In the table, 9 films with (11-20) faces that contain phosphorus are given with their ionisation energy, electron affinity and minimum direct gap, which were obtained from PBEsol calculations in SIESTA 5.4.2. All structures had been relaxed beforehand, with r2SCAN.

```json
[
  {"crystal": "AlGa3InP5(11-20)", "crystal structure": "R3m", "film": "3.9 Å", "ionisation energy (eV)": 5.633, "electron affinity (eV)": 3.651, "minimum direct gap (eV)": 2.073},
  {"crystal": "Al2In2P3N(11-20)", "crystal structure": "P3m1", "film": "3.8 Å", "ionisation energy (eV)": 5.468, "electron affinity (eV)": 3.357, "minimum direct gap (eV)": 2.127},
  {"crystal": "GaInP2(11-20)", "crystal structure": "R3m", "film": "4.0 Å", "ionisation energy (eV)": 5.431, "electron affinity (eV)": 3.518, "minimum direct gap (eV)": 2.087},
  {"crystal": "In3AsP2(11-20)", "crystal structure": "P3m1", "film": "8.4 Å", "ionisation energy (eV)": 5.040, "electron affinity (eV)": 3.783, "minimum direct gap (eV)": 1.258},
  {"crystal": "AlInSbP(11-20)", "crystal structure": "R3m", "film": "8.5 Å", "ionisation energy (eV)": 4.997, "electron affinity (eV)": 3.883, "minimum direct gap (eV)": 1.205},
  {"crystal": "In5P3N2(11-20)", "crystal structure": "R3m", "film": "5.8 Å", "ionisation energy (eV)": 4.882, "electron affinity (eV)": 4.415, "minimum direct gap (eV)": 0.599},
  {"crystal": "B2PN(11-20)", "crystal structure": "R3m", "film": "8.7 Å", "ionisation energy (eV)": 4.851, "electron affinity (eV)": 4.649, "minimum direct gap (eV)": 0.951},
  {"crystal": "Al2SbP(11-20)", "crystal structure": "P3m1", "film": "10.2 Å", "ionisation energy (eV)": 4.823, "electron affinity (eV)": 3.831, "minimum direct gap (eV)": 1.241},
  {"crystal": "CaCuP(11-20)", "crystal structure": "P6_3/mmc", "film": "4.0 Å", "ionisation energy (eV)": 3.645, "electron affinity (eV)": 2.440, "minimum direct gap (eV)": 1.318}
]
```

In general, the electron affinity is smaller where the minimum direct gap is larger. An exception is found for GaInP2(11-20) and CaCuP(11-20): the minimum direct gap of GaInP2(11-20) is larger (2.087 eV against 1.318 eV), yet its electron affinity is larger (3.518 eV against 2.440 eV). Among the listed crystals, the minimum direct gap is largest for Al2In2P3N(11-20), at 2.127 eV, and smallest for In5P3N2(11-20), at 0.599 eV.